# Calculated density of states near the Fermi level and maximum shift of a host atom of point defects in crystals that contain gold

Using the unnamed code at the PBE level, the density of states near the Fermi level and maximum shift of a host atom were worked out for 15 point defects in crystals that contain gold, as the table shows.

\begin{tabular}{lrrrr}
\hline
crystal & crystal structure & defect & DOS within 0.4 eV of the Fermi level (states/eV per atom) & max. shift of a host atom (Å) \\
\hline
MnAu2 & I4/mmm & Au-on-Mn antisite, cell of 27 atoms & 0.40 & 0.05 \\
Na2Au2GePb & Cm & B interstitial, cell of 25 atoms & 0.27 & 0.40 \\
Ga8AuSb & C2 & Sb-on-Ga antisite (7-fold site), cell of 30 atoms & 0.40 & 0.41 \\
Cu5AuSn2 & Amm2 & Au vacancy, cell of 31 atoms & 0.30 & 0.26 \\
MgAlAu2 & P6\_3/mmc & Al vacancy, cell of 31 atoms & 0.26 & 0.09 \\
Au3Pt5 & I4/mmm & Pt-on-Au antisite (next to 4 Au and 8 Pt), cell of 32 atoms & 0.98 & 0.03 \\
AgAu7 & Fm-3m & Ag vacancy, cell of 31 atoms & 0.29 & 0.04 \\
Zr3Au & Pm-3n & Zr vacancy, cell of 31 atoms & 1.09 & 0.37 \\
CuAu & WC type & H interstitial, cell of 37 atoms & 0.30 & 0.13 \\
La2Au5Pd5 & P-3m1 & La vacancy, cell of 35 atoms & 0.44 & 0.59 \\
AuPdSn8 & C222 & Sn vacancy (site 1 of 2), cell of 29 atoms & 0.45 & 0.20 \\
Cd3Ni3Au2 & Pmmm & Cd vacancy (next to 4 Au, 4 Cd and 4 Ni), cell of 31 atoms & 0.67 & 0.21 \\
Au & hcp & B interstitial, cell of 37 atoms & 0.29 & 0.10 \\
CuAuSnBi & P3m1 & Sn-on-Cu antisite, cell of 36 atoms & 0.39 & 0.22 \\
CuAu6 & R-3m & Au-on-Cu antisite, cell of 28 atoms & 0.29 & 0.10 \\
\hline
\end{tabular}

Among these crystals, the La vacancy in La2Au5Pd5 had the largest maximum shift of a host atom, at 0.59 Å, and the Pt-on-Au antisite in Au3Pt5 the smallest, at 0.03 Å. Across these crystals, the maximum shift of a host atom and the density of states near the Fermi level appeared to vary independently.